For 9 crystals that contain nitrogen, we calculated the transverse speed of sound and Poisson's ratio with PET-OMat-S, using UPET 0.3.1. The results are collected in the following table. The column with the mean atomic mass needs no calculation, since the formula alone determines it.

```
crystal,mean atomic mass (u),transverse speed of sound (km/s),Poisson's ratio
B5As2N3 (Imm2),25,5.92,0.175
TiNb3N4 (Imm2),48,5.24,0.225
TiAlN2 (P3m1),26,5.13,0.282
HfTi7N8 (P2/m),39,4.81,0.262
HfTi2CN2 (Imm2),52,4.45,0.234
Ti2TaC2N (P-3m1),52,4.44,0.241
Zr2TaNbC2N2 (Pm),64,4.07,0.258
Zr2Hf3N5 (R-3m),79,3.47,0.271
Y4AlGa3N8 (P3m1),44,2.98,0.342
```

In most cases, the crystal with the higher transverse speed of sound has the lower mean atomic mass. This does not hold for HfTi2CN2 and Y4AlGa3N8. The transverse speed of sound of HfTi2CN2 is higher (4.45 km/s against 2.98 km/s), but its mean atomic mass of 52 u is higher than the 44 u of Y4AlGa3N8.

A further case that runs against the tendency: TiNb3N4 has a higher transverse speed of sound than HfTi7N8 (5.24 km/s and 4.81 km/s), and still its mean atomic mass is higher, at 48 u compared with 39 u for HfTi7N8. B5As2N3 has the highest transverse speed of sound of all entries (5.92 km/s), while Y4AlGa3N8 has the lowest (2.98 km/s).